**Cadmium-doped crystals: change in volume per atom and density of states near the Fermi level**

So what we're looking at is change in volume per atom and density of states near the Fermi level for 14 cadmium-doped crystals, all calculated with r2SCAN+rVV10 in the unnamed plane-wave code.

```
crystal        crystal structure                      defect  change in volume (%)  DOS within 0.4 eV of the Fermi level (states/eV per atom)
AlNi7                      Fm-3m  Cd-doped, cell of 32 atoms                  1.69                                                       0.99
Fe                           fcc  Cd-doped, cell of 27 atoms                  2.12                                                       0.84
TiAl                      P4/mmm  Cd-doped, cell of 32 atoms                  0.81                                                       0.83
TiAg                      P4/nmm  Cd-doped, cell of 32 atoms                  0.49                                                       0.54
Ti2Al2NiCu2Ir              P-4m2  Cd-doped, cell of 32 atoms                  2.06                                                       0.52
Ta2Si                     I4/mcm  Cd-doped, cell of 24 atoms                  0.62                                                       0.52
GaFe3                 Cu3Au type  Cd-doped, cell of 32 atoms                  1.65                                                       0.49
ZrAg5                     P4/mmm  Cd-doped, cell of 24 atoms                  0.60                                                       0.47
CaAl2                cubic Laves  Cd-doped, cell of 48 atoms                  0.48                                                       0.47
AlAs                   NiAs type  Cd-doped, cell of 48 atoms                  1.19                                                       0.23
Al8NiCuMo2                P4/mmm  Cd-doped, cell of 24 atoms                  1.41                                                       0.21
Li7Pb2                      Cmmm  Cd-doped, cell of 36 atoms                 -0.33                                                       0.19
Ge3Sb2Se6                    R3m  Cd-doped, cell of 33 atoms                 -0.74                                                       0.11
SnO                       P4/nmm  Cd-doped, cell of 32 atoms                 -1.77                                                       0.04
```

A crystal with a higher density of states near the Fermi level here usually also has a larger change in volume per atom, though it isn't a strict rule. Against the trend, Cd-doped TiAg has a higher density of states near the Fermi level than Cd-doped Al8NiCuMo2, 0.54 states/eV per atom against 0.21 states/eV per atom, and a change in volume per atom that is smaller, 0.49 % against 1.41 %.